# The band gap and mean nearest-neighbour distance of sheets that contain gallium

The table covers 10 sheets that contain gallium. Its columns give the band gap and mean nearest-neighbour distance. Every value comes from a calculation with PBE+D3(BJ) in the unnamed code.

```
crystal,form,band gap (eV),mean nearest-neighbour distance (Å)
Ga3SeS2,single layer,2.212,2.3689
Ga6TeSe3S2,3 layers,1.095,2.4395
GaInSeS,2 layers,1.201,2.5071
AlGaTe2,single layer,1.883,2.5786
GaTlTeS,single layer,0.000,2.6042
TaGaTe4,single layer,0.000,2.7954
AlGa2In3Se3S3,single layer,1.334,2.4909
Ga3In3Te4Se2,2 layers,0.942,2.6280
Ga4In2SeS5,2 layers,1.486,2.4050
GaSbTeSe2,3 layers,0.000,2.7615
```

The mean nearest-neighbour distance tends to fall as the band gap rises. It is mostly smaller where the band gap is larger. AlGaTe2 and Ga6TeSe3S2 break the tendency. With 1.883 eV, the band gap of AlGaTe2 is larger than the 1.095 eV of Ga6TeSe3S2. Its mean nearest-neighbour distance, 2.5786 Å, is larger than the 2.4395 Å of Ga6TeSe3S2. Of the crystals listed, 6 contain tellurium. Their band gap averages 0.653 eV, against 1.558 eV for the others.